## Crystals that contain gold and their calculated density and mean nearest-neighbour distance

For this numerical experiment the density and mean nearest-neighbour distance of 8 crystals that contain gold were calculated with WC, using GPAW, and the results are collected in the following table. No calculation was needed for the mean atomic mass, which is obtained directly from the chemical formula.

\begin{tabular}{lrrrr}
\hline
crystal & structure & density (g/cm³) & mean nearest-neighbour distance (Å) & mean atomic mass (u) \\
\hline
AlAu & P4/nmm & 11.1 & 2.580 & 111.98 \\
Zn2Au & antifluorite & 10.0 & 2.601 & 109.24 \\
LaAu2Ge2 & I4/mmm & 10.9 & 2.706 & 135.62 \\
AuSn & R-3m & 11.7 & 2.835 & 157.84 \\
Au3Pd & P-6m2 & 17.3 & 2.839 & 174.33 \\
InAuSn & half-Heusler & 9.9 & 2.862 & 143.50 \\
Mg6AuPt & P-6m2 & 6.1 & 2.864 & 67.23 \\
Rb2InAuBr6 & Fm-3m & 4.9 & 2.945 & 96.22 \\
\hline
\end{tabular}

The mean atomic mass and the density broadly rise together: crystals whose mean atomic mass is higher usually also have a higher density. One pair that departs from this trend is InAuSn and AlAu. Although the mean atomic mass of InAuSn is higher (143.50 u compared with 111.98 u), its density of 9.9 g/cm³ is lower than the 11.1 g/cm³ found for AlAu. That InAuSn is less dense than AlAu even though its atoms are heavier is explained by the room they occupy, with a volume per atom of 24.057 Å³ against 16.752 Å³. Density being mean atomic mass divided by volume per atom, the larger volume outweighs the greater mass.